Crystals of two elements, calculated mean nearest-neighbour distance, Young's modulus, elastic constant C13 and longitudinal speed of sound

The following mean nearest-neighbour distance, Young's modulus, elastic constant C13 and longitudinal speed of sound of 13 crystals of two elements come from calculations I ran in UPET 0.3.1 with PET-OMat-S.

| crystal | mean nearest-neighbour distance (Å) | Young's modulus (GPa) | C13 (GPa) | longitudinal speed of sound (km/s) |
|---|---|---|---|---|
| Si3P4 (P6_3/m) | 2.25 | 81 | 49.41 | 7.184 |
| Si3P4 (P31c) | 2.25 | 89 | 32.30 | 6.772 |
| VCu3 (P4/mmm) | 2.52 | 129 | 124.26 | 5.128 |
| Ni4W (I4/m) | 2.54 | 238 | 189.76 | 5.358 |
| CoAg (P4/nmm) | 2.57 | 105 | 103.83 | 4.174 |
| Cu3Ru (R-3m) | 2.57 | 182 | 97.83 | 5.189 |
| ZnTe (wurtzite) | 2.68 | 54 | 19.00 | 3.558 |
| TiW2 (I4/mmm) | 2.72 | 159 | 159.07 | 4.457 |
| NbW4 (I4/mmm) | 2.76 | 296 | 176.46 | 5.010 |
| MgTe (wurtzite) | 2.82 | 32 | 21.54 | 3.663 |
| Y3Ag4 (R-3) | 2.95 | 58 | 50.27 | 3.643 |
| AgSn3 (P-6m2) | 3.10 | 34 | 37.83 | 2.987 |
| BaSn2 (P-3m1) | 3.18 | 41 | 17.37 | 2.987 |

As a rule, a higher Young's modulus goes with a higher elastic constant C13 in this table, with some exceptions. The tendency does not hold for Si3P4 (P31c) and Y3Ag4. Although Si3P4 (P31c) has the higher Young's modulus, 89 GPa compared with 58 GPa, its elastic constant C13 of 32.30 GPa is lower than the 50.27 GPa of Y3Ag4. Of all entries, NbW4 shows the highest Young's modulus (296 GPa) and MgTe the lowest (32 GPa).